For 8 point defects in crystals that contain germanium we calculated the change in volume per atom and distance to the site's neighbours with GFN1-xTB, using tblite, and the results are collected in the following table.

| crystal | crystal structure | defect | change in volume (%) | mean distance to neighbours (Å) |
|---|---|---|---|---|
| SiGe2Sn | R3m | Al-doped, cell of 28 atoms | −1.307 | 2.47 |
| SiGe2Sn3 | P3m1 | Al-doped, cell of 24 atoms | −2.871 | 2.48 |
| Si3Ge6Sn | Cm | As-doped, cell of 30 atoms | −0.117 | 2.50 |
| Si5Ge4C | I-4m2 | 20% Ga | 2.418 | 2.55 |
| Ge5Sn3 | Pmc2_1 | 10% As | 0.201 | 2.58 |
| Si7Ge | R-3m | As-doped, +0.8% biaxial strain in the (0001) plane, cell of 32 atoms | 0.370 | 2.65 |
| Si3Ge2 | R-3m | Sb-doped, cell of 30 atoms | 0.706 | 2.67 |
| SiGeSn2 | R3m | Bi-doped, cell of 28 atoms | 0.854 | 2.68 |

The distance to the site's neighbours and the change in volume per atom mostly rise together here. The tendency does not hold everywhere. Compare As-doped Si7Ge and Si5Ge4C with 20% Ga: the distance to the site's neighbours is 2.65 Å for As-doped Si7Ge and 2.55 Å for Si5Ge4C with 20% Ga, while the change in volume per atom is 0.370 % for As-doped Si7Ge and 2.418 % for Si5Ge4C with 20% Ga, so the change in volume per atom of As-doped Si7Ge is smaller. Of the crystals in the table, Bi-doped SiGeSn2 has the largest distance to the site's neighbours, at 2.68 Å, and Al-doped SiGe2Sn has the smallest distance to the site's neighbours, at 2.47 Å. The 5 crystals that contain tin have a mean distance to the site's neighbours of 2.54 Å, the others one of 2.62 Å.